The table lists the work function and density of states near the Fermi level of 17 films with (001) faces that contain carbon, calculated with PBE in CP2K. All calculations start from structures previously relaxed with PBEsol.

| crystal | crystal structure | film | work function (eV) | DOS within 0.2 eV of the Fermi level (states/eV per atom) |
|---|---|---|---|---|
| Si3GeC6(001) | – | 8 Å, Ge at the surface | 4.81 | 0.34 |
| Ta2Nb2Mo2C3(001) | C2/m | 20.9 Å | 4.56 | 0.47 |
| WC(001) | Cmcm | 7.4 Å | 4.53 | 0.57 |
| HfC(001) | – | 12 Å, Hf at the surface | 4.36 | 0.15 |
| Ta3V2C5(001) | Immm | 7.7 Å | 4.24 | 0.53 |
| Ta2NbC3(001) | Immm | 14.1 Å | 4.20 | 0.41 |
| ZrC(001) | rock salt | 18.7 Å | 4.05 | 0.12 |
| Ta2VC3(001) | Immm | 9.2 Å | 4.03 | 0.54 |
| Si3SnC6(001) | – | 8 Å, Sn at the surface | 3.90 | 0.19 |
| Hf3C2N(001) | Immm | 19.4 Å | 3.79 | 0.25 |
| Hf2TaC3(001) | I4/mmm | 20.4 Å | 3.59 | 0.19 |
| ZrHf2C3(001) | Immm | 14.7 Å | 3.57 | 0.30 |
| Zr2TaC3(001) | I4/mmm | 20.6 Å | 3.45 | 0.22 |
| Nb3CN2(001) | Immm | 18.8 Å | 3.35 | 0.42 |
| HfNb2CN2(001) | Immm | 18.8 Å | 3.26 | 0.41 |
| Ti2NbCN2(001) | Immm | 13.7 Å | 3.16 | 0.44 |
| Ti3CN2(001) | Immm | 13.5 Å | 2.91 | 0.38 |

The highest density of states near the Fermi level belongs to WC(001) and the lowest density of states near the Fermi level to ZrC(001). Density of states near the Fermi level and work function show no consistent trend with respect to each other here. The mean density of states near the Fermi level is 0.21 states/eV per atom for the 3 crystals that contain zirconium and 0.38 states/eV per atom for all others.